## Crystals of space group P-4m2 that contain bismuth: elastic constant C11, lattice parameter a and elastic constant C13

We begin with a table of 6 crystals of space group P-4m2 that contain bismuth and their elastic constant C11, lattice parameter a and elastic constant C13. The values come from calculations with PET-OMAD-S, carried out in UPET.

| crystal | C11 (GPa) | a (Å) | C13 (GPa) |
|---|---|---|---|
| GaIn5Bi6 | 61.2 | 4.8480 | 32.29 |
| In6BiSb5 | 77.6 | 4.6255 | 34.83 |
| AlGaBi2 | 71.2 | 4.4871 | 32.82 |
| Al6BiSb5 | 92.1 | 4.3722 | 36.35 |
| Ga6BiSb5 | 83.6 | 4.3425 | 36.17 |
| HfAlTlBi2 | 51.7 | 4.1435 | 26.11 |

For these crystals the elastic constant C13 does not follow the lattice parameter a in any clear way. Among the crystals in the table, GaIn5Bi6 has the largest lattice parameter a (4.8480 Å), and HfAlTlBi2 has the smallest lattice parameter a (4.1435 Å). The 3 crystals that contain aluminium have a mean lattice parameter a of 4.3343 Å, while the others average 4.6053 Å.